For 11 films that contain rhodium, the table gives the density of states near the Fermi level and net spin moment per atom that r2SCAN calculations in VASP 6.6.1 yield. PBEsol provides the relaxed crystal structures that these calculations start from.

\begin{tabular}{lrrrr}
\hline
crystal & crystal structure & film & DOS within 0.2 eV of the Fermi level (states/eV per atom) & net moment per atom (μB) \\
\hline
MgFeRh2(110) & – & 8 Å, Mg at the surface & 0.423 & 1.2 \\
MnRh2Ge(110) & Heusler & 8.5 Å & 0.464 & 1.2 \\
MnRh2Sn(110) & Heusler & 8.8 Å & 0.475 & 1.2 \\
FeRh(110) & CsCl type & 8.4 Å & 0.556 & 2.2 \\
Nb3V2Rh5(101) & – & 11 Å, V at the surface & 0.773 & 0.4 \\
Co4Rh(110) & I4/m & 11.9 Å & 0.783 & 1.7 \\
VRh2Sn(100) & I4/mmm & 4.0 Å & 0.798 & 0.1 \\
TiFeRh2(110) & – & 8 Å, Ti at the surface & 0.818 & 1.0 \\
CoNi2Cu2Rh(100) & – & 12 Å, Rh at the surface & 0.830 & 0.6 \\
CoRh(001) & P2/m & 18.9 Å & 1.033 & 1.4 \\
EuRh2As2(100) & I4/mmm & 4.0 Å & 1.075 & 1.4 \\
\hline
\end{tabular}

Of all entries, EuRh2As2(100) has the highest density of states near the Fermi level, at 1.075 states/eV per atom, and MgFeRh2(110) the lowest density of states near the Fermi level, at 0.423 states/eV per atom. We find no clear pattern between the density of states near the Fermi level and the net spin moment per atom in these crystals.